Maximum atomic spin moment and maximum gap near the Fermi level for a set of point defects in crystals that contain oxygen

For this report I calculated the maximum atomic spin moment and maximum gap near the Fermi level of 10 point defects in crystals that contain oxygen, using HSE06 in Quantum ESPRESSO 7.5, and the results are gathered in the table below. All structures had first been relaxed with r2SCAN, and these relaxed structures were then used for the calculations.

```json
[
  {"crystal": "Sr3V2O8", "crystal structure": "R-3m", "defect": "Sc-doped, cell of 52 atoms", "max. spin moment of an atom (μB)": 0.10, "max. gap near the Fermi level (eV)": 4.486},
  {"crystal": "Sr3P2O8", "crystal structure": "R-3m", "defect": "Sr vacancy (6-fold site), cell of 51 atoms", "max. spin moment of an atom (μB)": 0.12, "max. gap near the Fermi level (eV)": 6.694},
  {"crystal": "Li3TaO4", "crystal structure": "I-43m", "defect": "Zn-doped, cell of 32 atoms", "max. spin moment of an atom (μB)": 0.20, "max. gap near the Fermi level (eV)": 3.561},
  {"crystal": "TiZn2O4", "crystal structure": "P4_322", "defect": "H interstitial, cell of 29 atoms", "max. spin moment of an atom (μB)": 0.37, "max. gap near the Fermi level (eV)": 2.770},
  {"crystal": "MgSiP2O8", "crystal structure": "Amm2", "defect": "P vacancy (site 1 of 2), cell of 23 atoms", "max. spin moment of an atom (μB)": 0.39, "max. gap near the Fermi level (eV)": 3.190},
  {"crystal": "Ba3MgNb2O9", "crystal structure": "P-3m1", "defect": "Ba vacancy (site 1 of 2), cell of 29 atoms", "max. spin moment of an atom (μB)": 0.45, "max. gap near the Fermi level (eV)": 2.721},
  {"crystal": "Li2Ti6O13", "crystal structure": "C2/m", "defect": "7.69% N", "max. spin moment of an atom (μB)": 0.61, "max. gap near the Fermi level (eV)": 1.832},
  {"crystal": "Sr2ZrTiO6", "crystal structure": "I4/m", "defect": "16.7% N", "max. spin moment of an atom (μB)": 0.62, "max. gap near the Fermi level (eV)": 0.730},
  {"crystal": "KLaTi2O6", "crystal structure": "P4/mmm", "defect": "16.7% N", "max. spin moment of an atom (μB)": 0.69, "max. gap near the Fermi level (eV)": 1.087},
  {"crystal": "TiSiO4", "crystal structure": "F-43m", "defect": "V-doped, cell of 24 atoms", "max. spin moment of an atom (μB)": 0.69, "max. gap near the Fermi level (eV)": 2.464}
]
```

On the whole, crystals with a larger maximum gap near the Fermi level have a smaller maximum atomic spin moment, although the pattern is not perfect. One exception concerns V-doped TiSiO4 and Sr2ZrTiO6 with 16.7% N. The maximum gap near the Fermi level is larger for V-doped TiSiO4 (2.464 eV) than for Sr2ZrTiO6 with 16.7% N (0.730 eV), while the maximum atomic spin moment of V-doped TiSiO4, at 0.69 μB, is larger than that of Sr2ZrTiO6 with 16.7% N, at 0.62 μB. Averaged over the 5 crystals that contain titanium, the maximum atomic spin moment is 0.60 μB, compared with 0.25 μB for the rest.